The following table reports calculated mean nearest-neighbour distance, band gap and density for 11 crystals that contain oxygen, obtained with rSCAN in VASP 6.6.1. Unlike the other columns, the mean atomic mass does not result from the calculations and is obtained from the formula alone.

| crystal | mean nearest-neighbour distance (Å) | mean atomic mass (u) | band gap (eV) | density (g/cm³) |
|---|---|---|---|---|
| Sr2VNiO6 (P4/mmm) | 2.0270 | 38.1 | 0.0 | 5.73 |
| LiGaO2 (P4/mmm) | 1.9068 | 27.2 | 1.8 | 5.45 |
| LaO (rock salt) | 2.5693 | 77.5 | 0.0 | 7.58 |
| AlInCu2O4 (P-3m1) | 1.8992 | 41.6 | 1.1 | 5.89 |
| GeSnCO (P3m1) | 2.1035 | 54.8 | 0.0 | 5.92 |
| SrTiO3 (I4/mcm) | 2.0990 | 36.7 | 2.3 | 5.10 |
| Ba2TaAlO6 (P4/mmm) | 2.1372 | 57.9 | 1.2 | 7.42 |
| BiFeO3 (R3c) | 2.0091 | 62.6 | 0.7 | 8.25 |
| In2O (Pn-3m) | 2.1795 | 81.9 | 0.0 | 6.40 |
| MgZnO2 (R3m) | 1.9643 | 30.4 | 2.2 | 4.29 |
| InAgO2 (R-3m) | 2.1052 | 63.7 | 0.7 | 7.16 |

The mean atomic mass and the band gap are inversely correlated: where the mean atomic mass is higher, the band gap is usually smaller. For Ba2TaAlO6 and Sr2VNiO6 the trend is reversed: Ba2TaAlO6 has the higher mean atomic mass of the two (57.9 u against 38.1 u), while its band gap is larger (1.2 eV against 0.0 eV).